## Longitudinal speed of sound and Poisson's ratio of crystals that contain sodium, calculated values

The table lists the longitudinal speed of sound and Poisson's ratio of 6 crystals that contain sodium, calculated with PET-OMat-S+D3(BJ) in UPET 0.3.1.

| crystal | longitudinal speed of sound (km/s) | Poisson's ratio |
|---|---|---|
| NaLiAlCoO4 (Cm) | 7.979 | 0.22 |
| Na4SeS5 (Cm) | 4.200 | 0.32 |
| Na3SbS3 (R3c) | 4.083 | 0.25 |
| Cs2NaAlCl6 (Fm-3m) | 3.654 | 0.25 |
| Na4Se5S (Cm) | 3.392 | 0.32 |
| NaIn2AgSe4 (Pc) | 3.202 | 0.40 |

- Among the crystals listed, NaIn2AgSe4 has the highest Poisson's ratio (0.40) and NaLiAlCoO4 the lowest (0.22).
- A higher longitudinal speed of sound is, for the most part, accompanied by a lower Poisson's ratio.
- The tendency does not hold for Na4SeS5 compared with Cs2NaAlCl6. Although the longitudinal speed of sound of Na4SeS5 is higher, 4.200 km/s as opposed to 3.654 km/s, its Poisson's ratio of 0.32 is higher than the 0.25 of Cs2NaAlCl6.
- Averaged over the 3 crystals that contain selenium, the Poisson's ratio is 0.35. For the remaining crystals the mean is 0.24.